## Calculated mean nearest-neighbour distance, bulk modulus and shear modulus for crystals that contain potassium

For 19 crystals that contain potassium, the table gives the mean nearest-neighbour distance, bulk modulus and shear modulus as calculated in VASP at the PBEsol level.

```
crystal,structure,mean nearest-neighbour distance (Å),bulk modulus (GPa),shear modulus (GPa)
KBa2BrO6,Fm-3m,2.095,87.4,39
KSbO3,R-3,2.125,71.9,34
K2Be2SbAs,P-6m2,2.708,36.9,27
KZnAs,P6_3/mmc,2.788,35.4,25
K2Mg2SbP,P4mm,2.981,27.1,18
KNa2P,Heusler,3.102,25.3,15
K2O,antifluorite,2.748,31.1,14
K3BrO,Pm-3m,2.802,21.9,14
K5NaAu2O2,I4/mmm,2.694,22.9,14
K2Li2TeS,Imma,2.822,22.0,14
K4BrF3,Pm-3m,2.904,23.0,13
KCl,CsCl type,3.239,22.1,12
K2PtH4,I4/mmm,1.982,17.4,9
CsK3Cl4,Pm-3m,3.238,17.1,9
KLiHgTe2,I-4m2,3.030,21.9,8
KNaPdH4,I-4m2,1.939,18.7,8
Rb2K2ZnP2,R3m,2.856,17.2,8
KICl2,R-3m,2.755,11.3,4
KNa2,P6_3/mmc,3.869,6.0,3
```

The shear modulus and the bulk modulus tend to rise together: a higher shear modulus usually comes with a higher bulk modulus. The tendency does not hold for K3BrO and K4BrF3. Although K3BrO has a higher shear modulus (14 GPa against 13 GPa), its bulk modulus of 21.9 GPa is lower than the 23.0 GPa of K4BrF3. Averaged over the 5 crystals that contain oxygen, the bulk modulus is 47.0 GPa. For the rest it is 21.5 GPa. KBa2BrO6 has the highest bulk modulus in the table, 87.4 GPa, and KNa2 has the lowest bulk modulus, 6.0 GPa.